Formation energy and Fermi velocity computed for crystals of space group P-6m2 that contain arsenic

We used VASP with PBEsol to calculate the formation energy and Fermi velocity of 16 crystals of space group P-6m2 that contain arsenic, and the table summarizes what came out. The mean atomic mass needs no calculation, as it follows from the formula alone.

```
crystal  mean atomic mass (u)  formation energy (eV/atom)  mean Fermi velocity (×10⁵ m/s)
GaIr2As                   132                     -0.1940                           7.705
Pt2SbAs                   147                     -0.3167                           6.883
Ni2SbAs                    79                     -0.2987                           5.912
Zn2AsI                     83                     -0.1318                           5.899
Mo2AsP                     74                     -0.5219                           5.774
Ni2AsP                     56                     -0.3908                           5.649
Co2AsP                     56                     -0.4587                           4.877
AlInAs2                    73                     -0.0196                           4.650
Ta2AsP                    117                     -0.8059                           3.226
Nb2AsP                     73                     -0.9197                           3.143
Mn2AsP                     54                     -0.3717                           2.996
BaAuAs                    136                     -0.9408                           2.644
Fe2AsBr                    67                      0.0696                           2.098
Fe2AsCl                    56                      0.0427                           1.931
TbGaAs                    101                     -0.7072                           0.925
TbCdAs                    115                     -0.5630                           0.612
```

Across this set, knowing the Fermi velocity of a crystal says little about its formation energy. The highest Fermi velocity in the table belongs to GaIr2As, at 7.705 ×10⁵ m/s, while TbCdAs has the lowest, at 0.612 ×10⁵ m/s.